# Calculated electron affinity, band gap, mean nearest-neighbour distance and ionisation energy of films that contain lanthanum

The table below lists the electron affinity, band gap, mean nearest-neighbour distance and ionisation energy of 9 films that contain lanthanum, calculated with HSE06 in the unnamed plane-wave code.

| crystal | crystal structure | film | electron affinity (eV) | band gap (eV) | mean nearest-neighbour distance (Å) | ionisation energy (eV) |
|---|---|---|---|---|---|---|
| LaAs2(001) | P2_1/c | 20.3 Å | 3.2 | 0.6 | 2.6658 | 3.80 |
| La2MgMnO6(11-20) | R-3 | 5.5 Å | 3.9 | 3.0 | 1.9490 | 6.87 |
| LaBiO4(001) | C2/c | 4.1 Å | 4.2 | 2.6 | 2.1279 | 6.77 |
| La2SeNF(110) | C2/m | 11.4 Å | 2.1 | 3.0 | 2.4545 | 5.09 |
| LaBiTeO2(100) | I4mm | 6.1 Å | 4.1 | 0.7 | 2.4366 | 4.76 |
| LaNbO4(110) | C2/c | 9.8 Å | 0.9 | 5.3 | 1.9354 | 6.16 |
| LaTaO4(110) | Cmc2_1 | 3.8 Å | 1.3 | 5.6 | 1.9527 | 6.87 |
| La2MgHfO6(11-20) | R-3 | 11.4 Å | 1.5 | 5.2 | 2.0915 | 6.70 |
| LaZnPO(101) | P4/nmm | 10.9 Å | 1.3 | 1.8 | 2.3535 | 3.11 |

In general, a higher ionisation energy goes with a smaller mean nearest-neighbour distance, although the trend is not strict. The comparison of LaBiO4(001) with LaNbO4(110) departs from the trend: the ionisation energy is 6.77 eV for LaBiO4(001) and 6.16 eV for LaNbO4(110), but the mean nearest-neighbour distance is 2.1279 Å and 1.9354 Å, so LaBiO4(001) has the larger value.